I ran PBE calculations in SIESTA for 9 crystals of space group P2 that contain oxygen, and the table below gives the effective electron mass and lattice parameter c that came out of them.

```
crystal,electron mass (mₑ),c (Å)
K6BiSbO8,0.6,6.65
ZrHf2GeO8,1.0,5.96
Na6BiSbO8,0.4,5.93
HfSiGeO6,0.7,5.66
HfSi2SnO8,0.5,5.33
CdHgW2O8,1.3,5.18
Sc2TaNbO8,2.0,5.14
CaZnW2O8,2.9,5.06
MgZnW2O8,1.7,4.99
```

The lattice parameter c and the effective electron mass broadly run against each other here, so that a larger lattice parameter c usually comes with a smaller effective electron mass. Not every pair fits, though. ZrHf2GeO8 has a lattice parameter c of 5.96 Å and HfSi2SnO8 one of 5.33 Å, so ZrHf2GeO8 is the one with the larger lattice parameter c, and still its effective electron mass of 1.0 mₑ is larger than the 0.5 mₑ of HfSi2SnO8. No crystal in the table has a lattice parameter c above that of K6BiSbO8, which is 6.65 Å, or below that of MgZnW2O8, which is 4.99 Å. Among the crystals that contain tungsten, of which there are 3, the mean lattice parameter c comes to 5.08 Å. The other crystals have a mean of 5.78 Å.